Crystals of four elements compared by minimum optical phonon frequency and band gap

Values for minimum optical phonon frequency and band gap of 9 crystals of four elements come from optB86b-vdW calculations run in VASP.

```
crystal    structure  min. optical phonon at Γ (cm⁻¹)  band gap (eV)
Al2GaInN4      P-42m                            152.3          1.876
MgScSe2I       I-4m2                             35.3          1.738
BeCdSeS         P3m1                             69.8          0.939
WMoSe2S2       P-6m2                             27.0          0.616
GaIn2Sb2P      I-4m2                             39.5          0.000
LiMgAuPd       F-43m                            128.9          0.000
LiMgHgPd       F-43m                            121.8          0.000
KNaAl2Ge2       P4mm                             54.0          0.000
NiCuPdSn        Pmmm                            107.0          0.000
```

The minimum optical phonon frequency ranges from 27.0 cm⁻¹ for WMoSe2S2 to 152.3 cm⁻¹ for Al2GaInN4. Sorting by the band gap does not sort the minimum optical phonon frequency in any clear way. Split the table: the 3 crystals that contain selenium average 44.0 cm⁻¹ in minimum optical phonon frequency, the others 100.6 cm⁻¹.